### Crystals that contain lead and their band gaps

This table covers 8 crystals that contain lead. It gives their band gaps, calculated with LDA. The program was GPAW. The geometries come from an earlier relaxation with r2SCAN+D3(BJ). The mean atomic mass is taken directly from the formula.

```
crystal,structure,band gap (eV),mean atomic mass (u)
BaPbF4,P4/nmm,3.97,70.09
ZrPbBr6,P312,2.53,97.23
SrPbBr4,P4/nmm,2.38,102.41
PbI2,P3m1,2.06,153.67
PbO,Pbcm,1.99,111.60
PbF4,C2/c,1.57,56.64
SnPbI6,R3,0.63,135.91
SnPbO2,P2_1/m,0.44,89.48
```

In this table the mean atomic mass and the band gap show no clear relation. BaPbF4 has the largest band gap in the table, 3.97 eV. SnPbO2 has the smallest band gap, 0.44 eV.